# Density of states near the Fermi level and volume per atom for a set of crystals of space group R-3m that contain palladium

Here we consider 7 crystals of space group R-3m that contain palladium and report their density of states near the Fermi level and volume per atom, which were calculated at the PBEsol level with SIESTA.

| crystal | DOS within 0.2 eV of the Fermi level (states/eV per atom) | volume per atom (Å³) |
|---|---|---|
| Pd3Bi2S2 | 0.45 | 20.3 |
| FePd3 | 0.92 | 13.9 |
| ZnPd3 | 0.75 | 14.1 |
| CoPdO2 | 0.22 | 10.1 |
| FePd | 0.86 | 13.3 |
| Pd | 2.25 | 14.5 |
| Pd3Bi2Te2 | 0.43 | 22.5 |

There is no evident connection here between the volume per atom and the density of states near the Fermi level. In terms of volume per atom, the table spans from CoPdO2, at 10.1 Å³, up to Pd3Bi2Te2, at 22.5 Å³.